Magnesium-doped crystals that contain arsenic compared by distance to the site's neighbours and change in volume per atom

For 12 magnesium-doped crystals that contain arsenic, the table gives distance to the site's neighbours and change in volume per atom. Everything in it was computed with r2SCAN in the unnamed plane-wave code.

```
crystal	crystal structure	defect	mean distance to neighbours (Å)	change in volume (%)
Al4Ga2Sb5As	P3m1	Mg-doped, cell of 48 atoms	2.740	0.5
GaIn2Sb2As	Cm	Mg-doped, cell of 36 atoms	2.715	0.7
Ga3InSb2As2	P3m1	Mg-doped, +1.6% biaxial strain in the (0001) plane, cell of 32 atoms	2.700	0.5
InAs	wurtzite	Mg-doped, cell of 48 atoms	2.601	-0.3
Ga2In6As7P	Pm	Mg-doped, cell of 32 atoms	2.586	0.9
AlIn5As6	Cm	Mg-doped, cell of 48 atoms	2.581	-0.3
AlGaInAs3	Cm	Mg-doped, cell of 36 atoms	2.569	0.9
AlGa3In2As6	P3m1	Mg-doped, cell of 48 atoms	2.561	0.5
Al7As5P2	R3m	Mg-doped, cell of 56 atoms	2.559	0.5
In6AsP5	C222	Mg-doped, cell of 24 atoms	2.543	-0.5
Ga2InAs2P	P3m1	Mg-doped, cell of 24 atoms	2.531	1.1
Al4Ga2As3P3	P3m1	Mg-doped, cell of 48 atoms	2.490	0.7
```

There's no clear trend linking the change in volume per atom to the distance to the site's neighbours among these crystals. The distance to the site's neighbours ranges from 2.490 Å for Mg-doped Al4Ga2As3P3 up to 2.740 Å for Mg-doped Al4Ga2Sb5As.